Calculated surface energy, mean nearest-neighbour distance and density of states near the Fermi level for films with (11-20) faces

All values of surface energy, mean nearest-neighbour distance and density of states near the Fermi level in this table come from r2SCAN calculations performed with the unnamed code on 9 films with (11-20) faces.

| crystal | crystal structure | film | surface energy (J/m²) | mean nearest-neighbour distance (Å) | DOS within 0.2 eV of the Fermi level (states/eV per atom) |
|---|---|---|---|---|---|
| VMoN2(11-20) | P-6m2 | 4.2 Å | 2.91 | 1.994 | 0.7 |
| PdTe(11-20) | NiAs type | 8.3 Å | 0.50 | 2.692 | 0.5 |
| HfTiNbN3(11-20) | P3m1 | 6.2 Å | 2.65 | 2.044 | 0.5 |
| TaGe2(11-20) | P6_222 | 6.6 Å | 1.57 | 2.619 | 0.5 |
| Hf2Ti2C3N(11-20) | R-3m | 6.3 Å | 3.31 | 2.047 | 0.4 |
| Al6NiCuPt2(11-20) | P3m1 | 6.2 Å | 1.55 | 2.465 | 0.4 |
| ZnBe6Ni(11-20) | R-3m | 3.7 Å | 1.74 | 2.172 | 0.3 |
| ZrTiC2(11-20) | R-3m | 9.5 Å | 3.42 | 2.112 | 0.3 |
| HfCu2P2(11-20) | P-3m1 | 9.4 Å | 1.29 | 2.347 | 0.2 |

- There is a general tendency for the surface energy to be lower where the mean nearest-neighbour distance is larger.
- This does not hold for TaGe2(11-20) compared with HfCu2P2(11-20). With a larger mean nearest-neighbour distance, 2.619 Å versus 2.347 Å, TaGe2(11-20) nonetheless has a higher surface energy, 1.57 J/m² versus 1.29 J/m².
- Across the table, the surface energy ranges from 0.50 J/m² for PdTe(11-20) to 3.42 J/m² for ZrTiC2(11-20).
- Averaged over the 3 entries that contain titanium, the surface energy is 3.13 J/m², whereas the remaining crystals average 1.59 J/m².